What follows is a table of 11 sheets that contain antimony. The energy above the bulk and layer spacing given for each were calculated in MACE with MACE-MPA-0+D3(BJ).

```
crystal           form  energy above the bulk (J/m²)  layer spacing (Å)
LiSbSe2       2 layers                         0.647              11.72
Bi4Sb2Te9     2 layers                         0.484              10.15
InBi2SbTe6    2 layers                         0.488              10.03
Bi2Sb2Te5S    2 layers                         0.422              10.03
Bi3Sb3Te5Se4  2 layers                         0.420               9.95
Bi2Sb2Te3Se3  3 layers                         0.436               9.79
BiSbTeSe2     2 layers                         0.395               9.64
Sb2Te2S       3 layers                         0.527               9.44
BiSb3Se6      2 layers                         0.357               9.38
BiSbS3        3 layers                         0.291               8.99
Sb2S3         3 layers                         0.322               8.97
```

The energy above the bulk tends to follow the layer spacing. Crystals whose layer spacing is larger mostly show a higher energy above the bulk, though not in every case. Bi2Sb2Te5S is an exception: its layer spacing is larger than that of Sb2Te2S (10.03 Å against 9.44 Å), yet its energy above the bulk is lower, 0.422 J/m² against 0.527 J/m². The 4 crystals that contain sulfur have a mean layer spacing of 9.36 Å, the others one of 10.09 Å.